**Table: band gap and effective electron mass of crystals that contain selenium**

This entry records the band gap and effective electron mass of 6 crystals that contain selenium. The values came from MS2 calculations run in GPAW 26.7.0. The crystal structures had been relaxed with HSE06 before these calculations.

```
crystal	structure	band gap (eV)	electron mass (mₑ)
AlCd2AgSe4	I-42m	1.157	0.126
CdCu2SiSe2S2	Fmm2	0.949	0.163
Mg2GaAgSe4	I-42m	1.886	0.172
CaMgGaAgSe4	I-4	1.712	0.194
Ca2GaAgSe4	I-42m	1.591	0.222
GaBiSeO6	P312	2.052	0.703
```

Of the crystals in the table, GaBiSeO6 had the largest effective electron mass (0.703 mₑ) and AlCd2AgSe4 the smallest effective electron mass (0.126 mₑ). Crystals with a larger effective electron mass mostly had a larger band gap as well. Ca2GaAgSe4 and Mg2GaAgSe4 were one exception. Although Ca2GaAgSe4 had the larger effective electron mass (0.222 mₑ, against 0.172 mₑ for Mg2GaAgSe4), its band gap of 1.591 eV was smaller than the 1.886 eV of Mg2GaAgSe4. Calculations like these do not tell whether a crystal can be made. Some of the crystals listed exist only on paper.